Below are 13 crystals of space group P-3m1 with their density, mean nearest-neighbour distance and formation energy. Every value comes from a PBE calculation in VASP.

```
crystal      density (g/cm³)  mean nearest-neighbour distance (Å)  formation energy (eV/atom)
MgCu2SiO4                4.6                                1.862                       -1.33
Ti3CN2                   5.2                                2.128                       -1.48
Nb2VN3                   7.6                                2.148                       -0.97
TiMo2N3                  7.8                                2.158                       -0.80
HfSn2O6                  8.4                                2.196                       -2.08
Sc2GaN3                  5.1                                2.210                       -1.25
Al2GaAs3                 5.1                                2.661                       -0.15
Y2PTe2O                  6.2                                2.664                       -1.04
SrAl2Si2                 2.9                                2.665                       -0.30
CuAu2Pt3Sn6             11.3                                2.747                       -0.35
Ag2Sn3                   7.5                                2.917                        0.07
GeSn2Te2Se               6.1                                3.032                       -0.26
GeSn3Sb4                 6.6                                3.045                        0.07
```

In general, the mean nearest-neighbour distance is larger where the formation energy is higher, though not in every case. Compare Al2GaAs3 with CuAu2Pt3Sn6: a higher formation energy for Al2GaAs3 (-0.15 eV/atom against -0.35 eV/atom) comes with a smaller mean nearest-neighbour distance (2.661 Å against 2.747 Å). GeSn3Sb4 has the largest mean nearest-neighbour distance in the table, 3.045 Å, and MgCu2SiO4 has the smallest, at 1.862 Å.